The following data cover 8 crystals that contain barium. Their band gaps were calculated with LAK, using VASP. The structures used had previously been relaxed with r2SCAN. Unlike the other values, the mean atomic mass is fixed by the formula and was not calculated.

\begin{tabular}{lrrr}
\hline
crystal & structure & mean atomic mass (u) & band gap (eV) \\
\hline
BaCaZrNbO6 & Amm2 & 45.75 & 0.000 \\
BaSrZrTiO6 & P4mm & 46.00 & 2.455 \\
BaSrZr2O6 & Cmmm & 50.34 & 3.870 \\
BaHfFe2O6 & P4/mmm & 52.35 & 0.000 \\
Ba4CaSn5O15 & P4/mmm & 56.92 & 2.114 \\
Ba2TaAsO6 & Fm-3m & 62.65 & 2.739 \\
Ba3ZrHf2O9 & P4/mmm & 66.95 & 4.032 \\
BaPb3 & Cu3Au type & 189.73 & 0.000 \\
\hline
\end{tabular}

Judged from this table, band gap and mean atomic mass are not related in any obvious manner.